### Computed density, maximum atomic spin moment and volume per atom for crystals that contain manganese

The table that follows gathers 10 crystals that contain manganese together with their density, maximum atomic spin moment and volume per atom. The values are not measured but calculated, with PBEsol as implemented in GPAW.

```
crystal     structure  density (g/cm³)  max. spin moment of an atom (μB)  volume per atom (Å³)
MnInAsSe          R3m             5.11                               4.2                26.315
Mn2TeSe          C222             5.12                               3.9                25.635
MnIn2AgS4       I-42m             4.61                               3.7                23.467
MnSe           Cmc2_1             4.81                               3.9                23.099
MnCdAu2Cl6         R3             5.59                               4.3                22.981
Mn4Te3Se        P-6m2             7.13                               3.5                19.835
Mn2Co2SiGe      P-6m2             7.99                               2.2                11.381
MnCoNi2          C2/m             8.92                               2.5                10.764
MnFeCo2Ni4       Pmm2             8.96                               2.9                10.739
MnW3B8             Pm            10.97                               0.8                 8.739
```

I find that volume per atom and density tend to move in opposite directions: where the volume per atom is larger, the density is usually lower. I note an exception in MnInAsSe and MnIn2AgS4. Although MnInAsSe has a larger volume per atom (26.315 Å³) than MnIn2AgS4 (23.467 Å³), its density of 5.11 g/cm³ is higher than the 4.61 g/cm³ found for MnIn2AgS4. The higher density of MnInAsSe compared with MnIn2AgS4 comes entirely from the mass of its atoms. Its mean atomic mass is 81 u, whereas that of MnIn2AgS4 is 65 u, and this outweighs the larger volume per atom of MnInAsSe. Among the crystals that contain cobalt, of which there are 3, the density averages 8.62 g/cm³, while among the rest it averages 6.19 g/cm³.